### Calculated volume per atom and formation energy of crystals of space group C2/m that contain selenium

The table below lists volume per atom and formation energy for 12 crystals of space group C2/m that contain selenium, all calculated with PBE in CP2K.

<table>
<tr><th>crystal</th><th>volume per atom (Å³)</th><th>formation energy (eV/atom)</th></tr>
<tr><td>Sr2PtSeO6</td><td>15.7</td><td>−1.51</td></tr>
<tr><td>LiNbSe3</td><td>23.1</td><td>−0.79</td></tr>
<tr><td>TiNb3Se8</td><td>22.6</td><td>−0.73</td></tr>
<tr><td>Ta3Se4</td><td>20.0</td><td>−0.65</td></tr>
<tr><td>Pb4SeS3</td><td>27.8</td><td>−0.56</td></tr>
<tr><td>SnPb5Se2S4</td><td>27.8</td><td>−0.53</td></tr>
<tr><td>Nb2Se5</td><td>35.3</td><td>−0.45</td></tr>
<tr><td>Sn4SeS3</td><td>26.1</td><td>−0.41</td></tr>
<tr><td>Sn4TeSeS2</td><td>27.8</td><td>−0.35</td></tr>
<tr><td>Ge3Sn2Se5</td><td>24.8</td><td>−0.29</td></tr>
<tr><td>Ge4SeS3</td><td>20.9</td><td>−0.24</td></tr>
<tr><td>Ge5Se3S2</td><td>21.8</td><td>−0.24</td></tr>
</table>

Sorting the table by formation energy does not bring the volumes per atom into any clear order. Down one group of the periodic table, with only one element changed, the volume per atom rises at each step: Ge4SeS3 20.9 Å³, Sn4SeS3 26.1 Å³, Pb4SeS3 27.8 Å³. Compared with measurements, PBE usually gives slightly larger volumes and therefore slightly lower densities.